Change in volume per atom, distance to the site's neighbours and substitution energy across antimony-doped crystals that contain sulfur

The table below lists the change in volume per atom, distance to the site's neighbours and substitution energy of 8 antimony-doped crystals that contain sulfur, calculated with PBE in the unnamed code.

```
crystal	crystal structure	defect	change in volume (%)	mean distance to neighbours (Å)	substitution energy (eV)
Pb6Te2SeS3	P2/m	Sb-doped, cell of 24 atoms	-0.1	2.9382	1.281
TiSn3S8	R-3m	Sb-doped, cell of 48 atoms	0.2	2.6134	0.533
SnS2	Fd-3m	Sb-doped, cell of 24 atoms	0.4	2.6665	0.916
AlAgSeS	R3m	Sb-doped, +3% biaxial strain in the (0001) plane, cell of 28 atoms	1.3	2.7161	1.014
Cd2Hg2SeS3	R3m	Sb-doped, cell of 32 atoms	2.1	2.7185	1.056
HgS	P3_221	Sb-doped, cell of 24 atoms	2.2	2.6875	1.224
Mg3TeS2	P3m1	Sb-doped, cell of 24 atoms	2.4	3.0014	3.291
Ag2S	Cmcm	Sb-doped, cell of 24 atoms	2.9	2.7197	1.198
```

Crystals with a larger distance to the site's neighbours tend to have a higher substitution energy as well, though not without exceptions. The rule does not hold for every pair. Although Sb-doped Cd2Hg2SeS3 has the larger distance to the site's neighbours (2.7185 Å, compared with 2.6875 Å for Sb-doped HgS), its substitution energy of 1.056 eV is lower than the 1.224 eV of Sb-doped HgS. Sb-doped TiSn3S8 and Sb-doped Mg3TeS2 mark the lower and upper limits of the substitution energy, with 0.533 eV and 3.291 eV respectively.